The product of resistivity and mean free path, elastic constant C11 and electron–phonon coupling constant of 7 crystals that contain lanthanum follow, all computed in the unnamed code with r2SCAN.

```
crystal              resistivity × mean free path (×10⁻¹⁶ Ω m²)  C11 (GPa)  electron–phonon coupling λ
LaAl2 (cubic Laves)                                       16.45        147                       0.663
LaMg (CsCl type)                                          15.88         45                       0.629
LaCu2 (P6/mmm)                                            11.35        109                       0.458
LaSe (rock salt)                                          12.04        178                       0.458
LaS (rock salt)                                           11.30        201                       0.428
LaRh2 (cubic Laves)                                       17.51        188                       0.323
LaPt2 (cubic Laves)                                       25.25        224                       0.210
```

At the top in elastic constant C11 stands LaPt2 with 224 GPa, at the bottom LaMg with 45 GPa. A larger electron–phonon coupling constant mostly comes with a lower elastic constant C11. Compare LaAl2 with LaMg: the electron–phonon coupling constant of LaAl2 is larger at 0.663 (against 0.629), but its elastic constant C11 of 147 GPa is higher than the 45 GPa of LaMg.